Collected here are the electron affinity and ionisation energy of 9 sheets that contain bromine, as obtained from PBE+D3(BJ) calculations in the unnamed code.

| crystal | form | electron affinity (eV) | ionisation energy (eV) |
|---|---|---|---|
| CaCdBr4 | 2 layers | 4.1 | 7.355 |
| CrBr2 | 4 layers | 4.5 | 4.708 |
| LiBiBr2Cl2 | single layer | 3.7 | 6.711 |
| CdBr2 | turned 180°, Br over Br | 4.1 | 7.191 |
| AlBr3 | single layer | 3.0 | 7.013 |
| AuBr | single layer | 3.4 | 5.336 |
| Nb2SeS3Br4 | 2 layers | 4.2 | 5.451 |
| NaLiNb2Br12 | single layer | 5.2 | 6.688 |
| HfBrN | 2 layers | 4.0 | 6.091 |

At one end of the range lies NaLiNb2Br12, with an electron affinity of 5.2 eV. At the other lies AlBr3, with 3.0 eV. As far as this table shows, the electron affinity cannot be told from the ionisation energy.